For each of 10 crystals that contain mercury, the table gives the effective hole mass, density, minimum direct gap and effective electron mass, computed with r2SCAN using the VASP 6.6.1 code.

```
crystal	structure	hole mass (mₑ)	density (g/cm³)	minimum direct gap (eV)	electron mass (mₑ)
Zn2CdHg3Te6	Cm	0.113	6.8	0.42	0.04
Zn2BeHg3Te6	Cm	0.133	6.7	0.52	0.05
ZnCd2HgTe4	Pm	0.180	6.2	0.75	0.07
Zn4Hg2Te4SeS	C2	0.166	6.3	0.64	0.07
Mg2Hg2Te3Se	Fmm2	0.235	5.8	0.94	0.10
HgPbSe2	P3m1	0.580	6.8	0.81	0.15
CdHgSnSe3	P3m1	0.576	5.8	0.85	0.16
MgCd2HgS4	Cm	0.503	4.8	1.52	0.17
Li2HgSiSe4	I-42m	1.357	4.8	1.74	0.19
Zn2Hg2SnS5	Imm2	1.469	5.6	1.50	0.39
```

A larger minimum direct gap tends to go with a lower density in this table. One pair that breaks the pattern is HgPbSe2 and Zn4Hg2Te4SeS. Although HgPbSe2 has a larger minimum direct gap (0.81 eV, compared with 0.64 eV for Zn4Hg2Te4SeS), its density is higher (6.8 g/cm³, compared with 6.3 g/cm³). The 5 crystals that contain tellurium have a mean density of 6.4 g/cm³, against 5.6 g/cm³ for the rest.